Change in volume per atom and distance to the site's neighbours for a set of point defects in crystals that contain germanium

The table lists the change in volume per atom and distance to the site's neighbours of 9 point defects in crystals that contain germanium, calculated with PBEsol in GPAW.

| crystal | crystal structure | defect | change in volume (%) | mean distance to neighbours (Å) |
|---|---|---|---|---|
| GeS | R3m | 6.25% Sb | 1.68 | 2.75 |
| WMoSi3Ge | Cm | 25% As | 0.23 | 2.66 |
| Ge | P6_3/mmc | 6.25% Sb, +1.5% biaxial strain in the (0001) plane | 1.22 | 2.65 |
| SiGe7 | P-4m2 | P-doped, cell of 32 atoms | -0.18 | 2.39 |
| Si7Ge4Sn | Cm | Al-doped, cell of 36 atoms | 0.32 | 2.43 |
| Si2Ge3Sn | I-4m2 | 6.67% C | -4.63 | 2.00 |
| NbMoGe4 | Pmc2_1 | 12.5% Sn | 3.34 | 2.90 |
| GeSn | P3m1 | 6.25% Sc | 0.08 | 2.63 |
| Ge2TeS | Pm | 12.5% P | -1.29 | 2.50 |

With 2.90 Å, the distance to the site's neighbours of NbMoGe4 with 12.5% Sn is the largest in the set. With 2.00 Å, that of Si2Ge3Sn with 6.67% C is the smallest. In general, the change in volume per atom is larger where the distance to the site's neighbours is larger. One deviation concerns GeSn with 6.25% Sc and Al-doped Si7Ge4Sn: with 2.63 Å against 2.43 Å, GeSn with 6.25% Sc has the larger distance to the site's neighbours, yet its change in volume per atom, 0.08 %, is smaller than the 0.32 % of Al-doped Si7Ge4Sn. A mean distance to the site's neighbours of 2.37 Å is found for the 4 crystals that contain silicon, and one of 2.69 Å for the rest.